# Comparing density of states near the Fermi level and volume per atom across crystals that contain nickel

Below, the table shows the density of states near the Fermi level and volume per atom of 10 crystals that contain nickel, as we calculate them with r2SCAN in GPAW. Unlike the other columns, the mean atomic mass is not a calculated result but follows from the formula.

| crystal | DOS within 0.2 eV of the Fermi level (states/eV per atom) | volume per atom (Å³) | mean atomic mass (u) |
|---|---|---|---|
| TaAlNiAg (F-43m) | 0.48 | 15.036 | 93.6 |
| In3Ni2Pd (Cmmm) | 0.46 | 18.139 | 94.7 |
| HfNiRu2Si4 (Pm) | 0.30 | 14.433 | 69.0 |
| NiSb (P6_3/mmc) | 0.68 | 20.735 | 90.2 |
| Co6NiPt (P-6m2) | 0.58 | 11.434 | 75.9 |
| Al2NiMo (Heusler) | 0.77 | 13.471 | 52.2 |
| NiPdSi (half-Heusler) | 0.56 | 14.342 | 64.4 |
| LiNi3Cu3Ge (Amm2) | 0.46 | 11.324 | 55.8 |
| Zr6NiGe2 (P-62m) | 1.03 | 19.674 | 83.5 |
| AlNi2W (Heusler) | 0.59 | 12.645 | 82.1 |

The volume per atom ranges from 11.324 Å³ for LiNi3Cu3Ge up to 20.735 Å³ for NiSb. Most crystals follow one pattern here: the larger the volume per atom, the higher the mean atomic mass. Compared with AlNi2W, HfNiRu2Si4 goes against the trend. It has a larger volume per atom, 14.433 Å³ instead of 12.645 Å³, and still its mean atomic mass of 69.0 u is lower than the 82.1 u of AlNi2W. We find a further exception in NiSb and In3Ni2Pd. Although NiSb has the larger volume per atom (20.735 Å³ for NiSb, 18.139 Å³ for In3Ni2Pd), its mean atomic mass of 90.2 u is lower than the 94.7 u of In3Ni2Pd. With a volume per atom of 11.434 Å³ for Co6NiPt and 11.324 Å³ for LiNi3Cu3Ge, the two crystals are almost equal in this respect, yet the mean atomic mass is 75.9 u for Co6NiPt and 55.8 u for LiNi3Cu3Ge.